The values in the following table, the effective electron masses of 7 crystals that contain sulfur, were obtained from RPBE calculations in GPAW. The geometries were taken from an earlier relaxation with PBE+D3(BJ), a method different from the one used here. The mean atomic mass in the table is not a result of the calculations but follows directly from the formula.

\begin{tabular}{lrrr}
\hline
crystal & structure & electron mass (mₑ) & mean atomic mass (u) \\
\hline
In4Te2SeS & Pm & 0.10 & 103.2 \\
WSeS & R3m & 0.53 & 98.3 \\
In4TeSe2S & Pm & 0.10 & 97.1 \\
In4Se3S & Pm & 0.10 & 91.0 \\
PtSn2S6 & P-3m1 & 0.43 & 69.4 \\
HfSn2S6 & P-3m1 & 0.54 & 67.6 \\
ZrSn2S6 & P-3m1 & 0.66 & 57.9 \\
\hline
\end{tabular}

The comparison of WSeS with In4TeSe2S shows that a similar mean atomic mass (98.3 u and 97.1 u) does not imply a similar effective electron mass (0.53 mₑ and 0.10 mₑ). Crystals with a higher mean atomic mass tend to have a smaller effective electron mass. One exception is WSeS, which has a higher mean atomic mass than In4Se3S (98.3 u against 91.0 u) but a larger effective electron mass (0.53 mₑ against 0.10 mₑ). A mean effective electron mass of 0.10 mₑ belongs to the 3 crystals that contain indium, and one of 0.54 mₑ to all the others.